Minimum direct gaps in a set of crystals of space group P6_3/mmc

The table gives calculated minimum direct gaps for 15 crystals of space group P6_3/mmc. The calculations were done in FLEUR MaX-R8.1 at the LDA level. All crystal structures come from an earlier relaxation with PBEsol. The mean atomic mass in the table is not a calculated result, since it follows directly from the formula.

```
crystal  minimum direct gap (eV)  mean atomic mass (u)
AlCuS2                     1.471                    39
ScGaO3                     3.002                    33
GaCuS2                     0.466                    49
KNbS2                      1.400                    49
NaNbSe2                    1.172                    68
NaS                        1.106                    28
GaInO3                     1.724                    47
AlAgO2                     2.642                    42
Si                         0.928                    28
LaAgO2                     2.964                    70
SrIn2P2                    0.197                    76
YCuO2                      2.735                    46
AlInO3                     2.589                    38
NaYO2                      1.901                    36
Hf2SN2                     1.857                    83
```

Looking at the minimum direct gap, the two ends are ScGaO3 (3.002 eV) and SrIn2P2 (0.197 eV). We looked for a link between the mean atomic mass and the minimum direct gap, but in this table there is no clear one. We split the table into the 7 crystals that contain oxygen and the others. The mean minimum direct gap is 2.508 eV for the first group and 1.075 eV for the second.